Here are 13 films with (110) faces. Their electron affinity, band gap and ionisation energy were calculated with LDA in VASP 6.6.1. The structures were relaxed with PBE beforehand.

```
crystal         crystal structure    film  electron affinity (eV)  band gap (eV)  ionisation energy (eV)
Y2Sc2InN5(110)             I4/mmm   9.5 Å                    3.13            0.7                   3.841
AlN(110)              zinc blende  12.4 Å                    3.30            2.6                   5.946
AlCuS2(110)                 I-42d   9.4 Å                    4.32            1.5                   5.824
GaAs(110)             zinc blende  12.2 Å                    4.41            0.7                   5.116
InAs(110)             zinc blende   8.7 Å                    4.42            0.7                   5.115
CdS(110)              zinc blende   6.3 Å                    4.52            1.6                   6.126
CdBiS2Br(110)                C2/m   7.8 Å                    4.52            1.9                   6.393
SnS(110)                     Pnma   9.5 Å                    4.53            0.9                   5.424
BN(110)               zinc blende  12.8 Å                    4.60            2.4                   6.986
SiGeO4(110)                C222_1  10.2 Å                    4.99            3.7                   8.674
CdPdO2(110)                  Pmna   3.5 Å                    5.31            0.6                   5.875
HfSiO4(110)                 F-43m   8.8 Å                    5.51            0.7                   6.213
InHO2(110)                 Pmn2_1  13.6 Å                    5.66            1.3                   6.938
```

The highest ionisation energy belongs to SiGeO4(110) (8.674 eV) and the lowest to Y2Sc2InN5(110) (3.841 eV). The ionisation energy and the band gap tend to move together: higher ionisation energy, larger band gap. HfSiO4(110) and AlCuS2(110) go against this: HfSiO4(110) has the higher ionisation energy (6.213 eV vs 5.824 eV), yet its band gap is smaller (0.7 eV vs 1.5 eV). Similar ionisation energy does not mean similar band gap: AlN(110) and CdPdO2(110) have 5.946 eV and 5.875 eV, but 2.6 eV and 0.6 eV. Split the table: the 4 crystals that contain oxygen average 6.925 eV in ionisation energy, the others 5.641 eV.